**Table of distance to the site's neighbours, substitution energy and maximum gap near the Fermi level for point defects in crystals that contain indium**

Distance to the site's neighbours, substitution energy and maximum gap near the Fermi level, calculated with PBE in VASP, for 8 point defects in crystals that contain indium. Values are below.

```
crystal,crystal structure,defect,mean distance to neighbours (Å),substitution energy (eV),max. gap near the Fermi level (eV)
AlInAs2,R3m,"Ge-doped, −1.2% biaxial strain in the (0001) plane, cell of 28 atoms",2.537,0.896,0.225
GaInP2,R3m,"Si-doped, +1.5% biaxial strain in the (0001) plane, cell of 28 atoms",2.500,1.560,0.576
Sc2InN3,P-3m1,"C-doped, cell of 24 atoms",2.299,3.241,0.821
Al2Ga3InN6,Cm,"P-doped, cell of 24 atoms",2.284,1.907,0.944
Ga2InN3,R3,"Cd-doped, cell of 24 atoms",2.215,2.163,0.609
Al5InN6,Cm,"Sn-doped, cell of 36 atoms",2.148,4.760,1.958
GaInO3,R32,"Mo-doped, cell of 40 atoms",2.123,0.673,1.573
Al2GaInN4,I-4,"Zn-doped, cell of 32 atoms",2.042,4.260,1.602
```

Distance to the site's neighbours runs from 2.042 Å for Zn-doped Al2GaInN4 up to 2.537 Å for Ge-doped AlInAs2. Distance to the site's neighbours and maximum gap near the Fermi level tend to move in opposite directions here. There are exceptions. C-doped Sc2InN3 is an exception with respect to Cd-doped Ga2InN3. Its distance to the site's neighbours is larger (2.299 Å against 2.215 Å), but its maximum gap near the Fermi level is larger (0.821 eV against 0.609 eV). Mean distance to the site's neighbours for the 5 crystals that contain nitrogen: 2.198 Å. For the rest: 2.387 Å.